Crystals of space group Amm2 that contain silver: volume per atom and density

For 8 crystals of space group Amm2 that contain silver, the table lists volume per atom and density as calculated at the PBEsol level in VASP 6.6.1. The mean atomic mass is not a calculated result but follows directly from the formula.

| crystal | volume per atom (Å³) | mean atomic mass (u) | density (g/cm³) |
|---|---|---|---|
| La2Ag3Pt3 | 20.475 | 148.3 | 12.0 |
| InAg9AuBi | 18.026 | 124.3 | 11.5 |
| In4Ag3Au2Sn | 20.476 | 129.6 | 10.5 |
| Zn3Ag5 | 15.598 | 91.9 | 9.8 |
| In4Ag3 | 21.058 | 111.8 | 8.8 |
| Y2Mg3Ag5 | 21.569 | 79.0 | 6.1 |
| Cs2AgAuO2 | 29.347 | 100.4 | 5.7 |
| Na2NbAg4BiTe8 | 33.957 | 112.5 | 5.5 |

Where the density is higher, the volume per atom tends to be smaller. La2Ag3Pt3 goes against this. Its density is higher than that of Zn3Ag5 (12.0 g/cm³ against 9.8 g/cm³), yet its volume per atom is larger (20.475 Å³ against 15.598 Å³). La2Ag3Pt3 is denser than Zn3Ag5 even though its volume per atom is larger. The reason is that its atoms are heavier on average, 148.3 u against 91.9 u, and density is the mean atomic mass divided by the volume per atom.